Table: distance to the site's neighbours and substitution energy for point defects in crystals that contain zirconium

Below are calculated distance to the site's neighbours and substitution energy for 11 point defects in crystals that contain zirconium. The method throughout is PBEsol, and the code is the unnamed code.

```
crystal    crystal structure                      defect  mean distance to neighbours (Å)  substitution energy (eV)
ZrSe2                 P2_1/c  As-doped, cell of 24 atoms                            2.751                       1.7
Zr3HfO8                I-42m  Nb-doped, cell of 48 atoms                            2.000                       3.4
Zr2Hf2CN3                R3m   B-doped, cell of 32 atoms                            2.314                       2.7
ZrTi3Si8                Amm2  Sb-doped, cell of 36 atoms                            2.700                       1.4
ZrO2                  P2_1/c  Mn-doped, cell of 24 atoms                            2.089                       6.4
ZrHfSi2O8              I-4m2  Ge-doped, cell of 48 atoms                            1.738                       3.8
Zr2W2C3                  R3m   P-doped, cell of 28 atoms                            2.425                       0.9
Zr2Ti3                    Cm  Nb-doped, cell of 30 atoms                            2.990                       0.2
ZrZn2            cubic Laves  In-doped, cell of 24 atoms                            2.678                       0.2
ZrPdAs                 P-62m  Nb-doped, cell of 27 atoms                            2.915                       1.5
ZrAg5                 P4/mmm  Cu-doped, cell of 24 atoms                            2.883                       0.2
```

The distance to the site's neighbours ranges from 1.738 Å for Ge-doped ZrHfSi2O8 up to 2.990 Å for Nb-doped Zr2Ti3. Where the substitution energy is higher, the distance to the site's neighbours is usually smaller. Take Nb-doped ZrPdAs (substitution energy 1.5 eV, distance to the site's neighbours 2.915 Å) and In-doped ZrZn2 (substitution energy 0.2 eV, distance to the site's neighbours 2.678 Å). The first has the higher substitution energy, but its distance to the site's neighbours is larger, which goes against the trend. As-doped ZrSe2 and P-doped Zr2W2C3 are another exception: As-doped ZrSe2 has the higher substitution energy (1.7 eV against 0.9 eV), yet its distance to the site's neighbours is larger (2.751 Å against 2.425 Å). If we take only the 3 crystals that contain oxygen, the distance to the site's neighbours averages 1.942 Å. Over the remaining crystals it averages 2.707 Å.